## Table of formation energy and band gap for crystals of space group Pmc2_1 that contain sulfur

The table lists formation energy and band gap for 9 crystals of space group Pmc2_1 that contain sulfur, all calculated with PBE in VASP.

| crystal | formation energy (eV/atom) | band gap (eV) |
|---|---|---|
| LiHS | -0.779 | 3.518 |
| TaNbAu2S6 | -0.567 | 0.186 |
| Zn2SeS | -0.745 | 1.539 |
| ZnCuS2 | -0.433 | 0.000 |
| BaPbS2O8 | -1.861 | 4.310 |
| NaBS2 | -0.636 | 0.432 |
| TaNbAg2S6 | -0.632 | 0.459 |
| Li2TaNbS6 | -1.038 | 0.599 |
| TaNbCu2S6 | -0.760 | 0.324 |

- In most pairs of crystals, the one with the larger band gap had the lower formation energy.
- TaNbAg2S6 and TaNbCu2S6 did not fit the tendency. TaNbAg2S6 had the larger band gap, 0.459 eV against 0.324 eV, and still the higher formation energy, -0.632 eV/atom against -0.760 eV/atom.
- Of the crystals listed, 4 contain niobium. Their mean band gap was 0.392 eV, that of the others 1.960 eV.
- With one element moving down its group, as in TaNbCu2S6 0.324 eV, TaNbAg2S6 0.459 eV, TaNbAu2S6 0.186 eV, the band gap showed no steady trend.